**Overview of crystals of space group I4_1/a with calculated Young's modulus and volume per atom**

This table gives calculated values, not measured ones: the Young's modulus and volume per atom of 6 crystals of space group I4_1/a, obtained with PBE in the unnamed plane-wave code.

| crystal | Young's modulus (GPa) | volume per atom (Å³) |
|---|---|---|
| HfGeO4 | 235.65 | 10.6 |
| ZrGeO4 | 221.60 | 10.8 |
| GeSnO4 | 116.43 | 10.8 |
| SrMn2O4 | 108.57 | 12.7 |
| NaReO4 | 23.71 | 15.0 |
| AgReO4 | 13.31 | 15.1 |

The table shows a tendency for the Young's modulus to decrease as the volume per atom increases. Among the 3 crystals that contain germanium, the mean Young's modulus is 191.23 GPa, against 48.53 GPa for all other entries.